Here you will find 16 point defects in crystals that contain zinc, each with its maximum gap near the Fermi level and change in volume per atom. None of these values are measured. They come from PBEsol calculations run in Quantum ESPRESSO.

```
crystal,crystal structure,defect,max. gap near the Fermi level (eV),change in volume (%)
ZnCdSe2,P3m1,25% Cl,0.20,3.779
Rb3KZnP2,R3m,25% Se,0.29,5.143
ZnSiN2,R3m,"Se-doped, −1.2% biaxial strain in the (0001) plane, cell of 28 atoms",0.40,2.736
SrZn2P2,P-3m1,"Si-doped, cell of 30 atoms",0.50,0.534
ZnCd3Se4,P-43m,"S-doped, cell of 32 atoms",0.61,-0.852
ZnO,P4_2/mnm,"F-doped, cell of 32 atoms",0.66,1.900
ZnIn2Se4,I-4,"Hg-doped, cell of 35 atoms",0.84,-0.716
MgZn5O6,R3,8.33% Cl,1.01,5.798
ScZnInO4,R3m,"N-doped, cell of 28 atoms",1.06,0.202
ZnS,R3m,20% Ga,1.12,3.836
ZnTe,zinc blende,"Al-doped, cell of 32 atoms",1.19,1.505
MgZnO2,Pmn2_1,"Ag-doped, +1% biaxial strain in the (001) plane, cell of 32 atoms",1.28,1.660
MgZn2O3,P-3m1,"Al-doped, +3% biaxial strain in the (0001) plane, cell of 24 atoms",1.30,1.061
ZnCdSiGeO6,R3,"Al-doped, cell of 40 atoms",2.46,0.639
Mg4ZnO5,R-3m,6.67% F,2.76,2.834
ZnAl2O4,spinel,25% Ga,3.41,1.694
```

Sorting by maximum gap near the Fermi level does not put the crystals in any recognisable order of change in volume per atom. The maximum gap near the Fermi level ranges from 0.20 eV for ZnCdSe2 with 25% Cl to 3.41 eV for ZnAl2O4 with 25% Ga. If you separate the 8 crystals that contain oxygen from the others, their mean maximum gap near the Fermi level is 1.74 eV, against 0.64 eV for the remainder.